Results for crystals of space group I4/mmm: formation energy and mean nearest-neighbour distance

The calculations used PET-OMat-S+D3(BJ) as implemented in UPET. They were carried out for 11 crystals of space group I4/mmm. The table gives the resulting formation energy and mean nearest-neighbour distance.

```
crystal      formation energy (eV/atom)  mean nearest-neighbour distance (Å)
Sc3In2N5                        -1.1842                                 2.24
Na2La2AsCl5                     -2.0136                                 2.83
Cs2Ca2BrCl5                     -2.5336                                 2.94
Sc3Ga2N5                        -1.2929                                 2.17
Hf4P4C                          -0.4813                                 2.42
Na2La2SbCl5                     -1.9118                                 2.87
Sc4InN5                         -1.6606                                 2.22
Na2La2NCl5                      -1.9049                                 2.74
Na2La2BiCl5                     -1.8541                                 2.89
Sc3Al2N5                        -1.7058                                 2.11
Cs2Ca2Br5Cl                     -2.3200                                 3.02
```

No crystal in the table exceeds the formation energy of Hf4P4C, which is -0.4813 eV/atom. None falls below that of Cs2Ca2BrCl5, which is -2.5336 eV/atom. Crystals with a larger mean nearest-neighbour distance mostly have a lower formation energy.

Hf4P4C and Sc3Al2N5 go against this tendency. Hf4P4C has the larger mean nearest-neighbour distance, 2.42 Å against 2.11 Å. Yet its formation energy is higher, -0.4813 eV/atom against -1.7058 eV/atom. The formation energy increases at every step of the series Sc3Al2N5 -1.7058 eV/atom, Sc3Ga2N5 -1.2929 eV/atom, Sc3In2N5 -1.1842 eV/atom. Only one element is replaced, each time by the next one down its group.